Here we summarize AM05 calculations in VASP of the density of states near the Fermi level, mean nearest-neighbour distance and density for 10 crystals that contain gold. Note that the mean atomic mass comes from the formula alone, not from the calculations.

```
crystal     structure  DOS within 0.2 eV of the Fermi level (states/eV per atom)  mean nearest-neighbour distance (Å)  density (g/cm³)  mean atomic mass (u)
AuPd             R-3m                                                      0.703                               2.7995           16.079                151.69
Au3Pd      Cu3Au type                                                      0.349                               2.8424           17.828                174.33
In2Au       CdI2 type                                                      0.348                               2.8159           10.493                142.20
MnAu2          I4/mmm                                                      0.318                               2.7321           15.598                149.63
Cu3Au           P-6m2                                                      0.316                               2.5503           12.246                 96.90
Cu7Au           Fm-3m                                                      0.304                               2.5810           10.958                 80.22
Ag3Au            Cmmm                                                      0.281                               2.8645           12.958                130.15
MgAuSb   half-Heusler                                                      0.179                               2.7926            8.494                114.35
InAuSe2          P3m1                                                      0.174                               2.5778            6.958                117.43
InAuS2           P3m1                                                      0.157                               2.4531            6.179                 93.98
```

If you sort the crystals by density of states near the Fermi level, the density mostly increases along with it, though a few crystals break the pattern. One exception is In2Au, with a density of states near the Fermi level of 0.348 states/eV per atom and a density of 10.493 g/cm³, compared with Ag3Au, with a density of states near the Fermi level of 0.281 states/eV per atom and a density of 12.958 g/cm³. Its density of states near the Fermi level is higher, but its density is lower. Of all the crystals listed, AuPd has the highest density of states near the Fermi level (0.703 states/eV per atom) and InAuS2 the lowest (0.157 states/eV per atom). A similar density of states near the Fermi level does not mean a similar density. For Au3Pd and In2Au the density of states near the Fermi level is 0.349 states/eV per atom and 0.348 states/eV per atom, but the density is 17.828 g/cm³ and 10.493 g/cm³.